The following table gathers 16 point defects in crystals that contain boron, together with their change in volume per atom and distance to the site's neighbours as calculated at the MACE-MPA-0+D3(BJ) level in MACE.

```
crystal    crystal structure                                         defect  change in volume (%)  mean distance to neighbours (Å)
B6P                     R-3m                      C-doped, cell of 28 atoms                 -1.06                            1.780
GdB3O6                  C2/c                      Y-doped, cell of 40 atoms                 -0.43                            2.511
AlBP2                   P3m1                     Mg-doped, cell of 36 atoms                  0.42                            2.375
B3SbAs2                 P3m1                     Se-doped, cell of 24 atoms                  0.84                            2.186
HfCdB2O6                 R-3                     Bi-doped, cell of 40 atoms                  1.26                            2.378
B12AsP                   R3m                     Si-doped, cell of 56 atoms                  1.39                            1.996
B3AsP2                  Pmm2                     Be-doped, cell of 24 atoms                  1.49                            2.056
Al2B3PN4                Imm2                                       6.67% Si                  1.55                            1.788
Al3B2P5                 Imm2                      S-doped, cell of 30 atoms                  1.86                            2.362
BN               zinc blende                                        3.7% Zn                  3.06                            1.801
LuBO3                   R-3c                                       5.56% Cl                  3.07                            1.861
CuBS2                  I-42d                      I-doped, cell of 32 atoms                  3.56                            2.396
AlBN2                   C222  25% Si, +3% biaxial strain in the (110) plane                  3.65                            1.772
KB3H3                  Fm-3m                     Cs-doped, cell of 56 atoms                  4.00                            3.227
KBe2BO3F2                R32                     Si-doped, cell of 36 atoms                  4.28                            1.593
AlB3N4                    Cm                                       6.25% Si                  6.55                            1.867
```

Knowing the change in volume per atom of a crystal here tells you little about its distance to the site's neighbours, since the two show no clear connection. As for the change in volume per atom, the two ends of the range are marked by AlB3N4 with 6.25% Si with 6.55 % and by C-doped B6P with -1.06 %. For the 6 crystals in the table that contain phosphorus, the change in volume per atom averages 0.94 %. The other crystals have a mean change in volume per atom of 2.98 %.